# Density, band gap, effective electron mass and volume per atom across crystals of space group Cc

The table below lists the density, band gap, effective electron mass and volume per atom of 10 crystals of space group Cc, calculated with PBE in VASP 6.6.1.

| crystal | density (g/cm³) | band gap (eV) | electron mass (mₑ) | volume per atom (Å³) |
|---|---|---|---|---|
| SrAgAsS3 | 4.1 | 1.992 | 0.688 | 24.80 |
| HfCO4 | 4.8 | 4.317 | 1.354 | 14.72 |
| NbAsO5 | 4.7 | 2.030 | 0.803 | 12.55 |
| Au2SiS3 | 5.3 | 1.513 | 0.512 | 27.07 |
| YAlO3 | 3.6 | 3.766 | 0.495 | 15.09 |
| GaCuSiO4 | 4.5 | 0.690 | 1.444 | 11.82 |
| GeCO4 | 3.2 | 3.500 | 0.838 | 12.73 |
| SnO2 | 3.6 | 2.083 | 0.499 | 23.17 |
| Na3WN3 | 4.4 | 1.782 | 0.806 | 15.72 |
| Al2Se3 | 3.7 | 2.016 | 0.208 | 25.89 |

On the whole, the larger the effective electron mass, the smaller the volume per atom. Compare SrAgAsS3 and YAlO3. The effective electron mass of SrAgAsS3 (0.688 mₑ) is larger than that of YAlO3 (0.495 mₑ), but the volume per atom of SrAgAsS3 (24.80 Å³) is larger than that of YAlO3 (15.09 Å³). Compare YAlO3 (effective electron mass 0.495 mₑ, volume per atom 15.09 Å³) with SnO2 (effective electron mass 0.499 mₑ, volume per atom 23.17 Å³). The effective electron mass nearly agrees, while the volume per atom does not.

With PBE, volumes usually come out slightly larger than measured ones, so the densities are slightly too low.